**Comparison of static permittivity and minimum optical phonon frequency across crystals of two elements**

Each row gives the calculated static permittivity and minimum optical phonon frequency for one of 9 crystals of two elements. The calculations used PBE+D3(BJ), run in the unnamed code.

| crystal | structure | static relative permittivity | min. optical phonon at Γ (cm⁻¹) |
|---|---|---|---|
| MoSe2 | P6_3/mmc | 14.75 | 30.10 |
| HfO2 | P4_2/nmc | 118.99 | 60.84 |
| V2O5 | Pmmn | 17.89 | 62.41 |
| PbF4 | I4/mmm | 9.95 | 109.83 |
| GeF4 | I4/mmm | 17.05 | 116.06 |
| SnF4 | I4/mmm | 8.51 | 131.97 |
| SiC | wurtzite | 10.50 | 256.12 |
| Al2O3 | R-3 | 9.64 | 271.54 |
| BN | wurtzite | 6.81 | 473.34 |

At the two ends of the range in static permittivity stand HfO2, with 118.99, and BN, with 6.81. The static permittivity and the minimum optical phonon frequency broadly move in opposite directions across the table. Compare V2O5 and MoSe2. The static permittivity is higher for V2O5 (17.89) than for MoSe2 (14.75), while the minimum optical phonon frequency is higher for V2O5 (62.41 cm⁻¹) than for MoSe2 (30.10 cm⁻¹). Along GeF4 17.05, SnF4 8.51, PbF4 9.95, where a single element is replaced by the one below it in the same group, the static permittivity follows no single direction. For the 3 entries that contain oxygen, the mean static permittivity comes to 48.84. For the rest it is 11.26.